Young's modulus and bulk modulus of crystals of three elements

For 15 crystals of three elements, the Young's modulus and bulk modulus given below were calculated with r2SCAN, using the unnamed code.

| crystal | Young's modulus (GPa) | bulk modulus (GPa) |
|---|---|---|
| VRuGe2 (Heusler) | 46.2 | 173 |
| Y3AlN4 (Pm) | 114.8 | 129 |
| TaNbGe (I4/mmm) | 153.0 | 184 |
| Ta5Nb3N8 (Amm2) | 559.6 | 349 |
| TiZnNi2 (Heusler) | 155.0 | 178 |
| NaGaTe2 (I4/mcm) | 19.8 | 24 |
| CaGeO3 (cubic perovskite) | 334.6 | 206 |
| YB2C2 (P4/mbm) | 316.9 | 184 |
| YGa2N3 (P-3m1) | 224.4 | 200 |
| Sc3AlN4 (P-43m) | 145.9 | 160 |
| Ge3SnSe8 (C2) | 28.4 | 18 |
| Sc3TiN4 (Pm-3m) | 438.3 | 232 |
| TaNbN2 (Imm2) | 617.6 | 344 |
| In4As3P (Amm2) | 77.5 | 60 |
| ZnHg4S5 (I-4m2) | 47.4 | 62 |

The highest and lowest values of the bulk modulus are those of Ta5Nb3N8 (349 GPa) and Ge3SnSe8 (18 GPa). The table shows a tendency for the Young's modulus to rise with the bulk modulus.

VRuGe2 departs from this tendency: its bulk modulus is higher than that of Y3AlN4 (173 GPa against 129 GPa), yet its Young's modulus is lower (46.2 GPa against 114.8 GPa). The mean bulk modulus is 292 GPa for the 3 crystals that contain niobium and 136 GPa for the rest.